**Calculated maximum zone-centre phonon frequency without LO shift, density, formation energy and mean nearest-neighbour distance of crystals that contain arsenic**

For 8 crystals that contain arsenic, we calculated maximum zone-centre phonon frequency without LO shift, density, formation energy and mean nearest-neighbour distance with PET-MAD-S 1.6 in UPET. The results are in the table.

```
crystal,structure,"max. phonon at Γ, no LO shift (cm⁻¹)",density (g/cm³),formation energy (eV/atom),mean nearest-neighbour distance (Å)
BaSrHgAs2,P3m1,148.17,6.198,-0.95,3.0290
Y2GaPb2As,Amm2,174.72,7.994,-0.65,2.9583
K2SnAs2,Ibam,230.92,3.377,-0.54,2.9354
Al2Ga4SbAs5,Pm,368.73,4.801,-0.43,2.4686
Al4Sb2AsP,P3m1,417.50,3.725,-0.39,2.5067
InCuAsCl,I2_12_12_1,262.97,4.908,-0.38,2.4221
In8SbAsP6,Cm,326.65,4.989,-0.34,2.5726
AlSbAsN,R3m,698.41,4.796,0.42,2.1567
```

In maximum zone-centre phonon frequency without LO shift, BaSrHgAs2 sits at the bottom with 148.17 cm⁻¹. AlSbAsN sits at the top with 698.41 cm⁻¹. A larger mean nearest-neighbour distance tends to go with a lower maximum zone-centre phonon frequency without LO shift. Not all crystals follow this. Al4Sb2AsP has a larger mean nearest-neighbour distance than InCuAsCl, 2.5067 Å against 2.4221 Å. Its maximum zone-centre phonon frequency without LO shift, 417.50 cm⁻¹, is still higher than the 262.97 cm⁻¹ of InCuAsCl. The 3 crystals that contain aluminium have a mean maximum zone-centre phonon frequency without LO shift of 494.88 cm⁻¹. For the others, the mean is 228.69 cm⁻¹.